### Computed defect formation energy and outward shift of the neighbours of gallium vacancies in crystals that contain nitrogen

The table lists defect formation energy and outward shift of the neighbours for 8 gallium vacancies in crystals that contain nitrogen. All values were calculated with SevenNet-0 in SevenNet.

\begin{tabular}{lrrrr}
\hline
crystal & crystal structure & defect & defect formation energy (eV) & mean outward shift of neighbours (Å) \\
\hline
Al2Ga3N5 & Cm & Ga vacancy (site 1 of 3), cell of 29 atoms & 7.6 & 0.114 \\
AlGa2N3 & Imm2 & Ga vacancy, cell of 29 atoms & 7.6 & 0.122 \\
AlGaIn2N4 & I-4 & Ga vacancy, cell of 31 atoms & 7.5 & 0.178 \\
Al3Ga2InN6 & P3m1 & Ga vacancy (site 1 of 2), cell of 35 atoms & 7.2 & 0.225 \\
Ga3InN4 & P3m1 & Ga vacancy (site 3 of 3), cell of 31 atoms & 6.7 & 0.278 \\
GaAlN2 & P3m1 & Ga vacancy (site 1 of 2), cell of 31 atoms & 7.0 & 0.291 \\
GaAl3N4 & Cm & Ga vacancy, −2.25\% biaxial strain in the (001) plane, cell of 31 atoms & 6.3 & 0.382 \\
AlGa2PN2 & P3m1 & Ga vacancy (site 1 of 4), cell of 35 atoms & -1.2 & 0.473 \\
\hline
\end{tabular}

Crystals with a larger outward shift of the neighbours mostly have a lower defect formation energy. The Ga vacancy in GaAlN2 and the Ga vacancy in Ga3InN4 go against this: the Ga vacancy in GaAlN2 has the larger outward shift of the neighbours of the two (0.291 Å against 0.278 Å), yet its defect formation energy is higher, 7.0 eV against 6.7 eV. Defect energies here are for neutral defects, with atoms exchanged with the pure elements.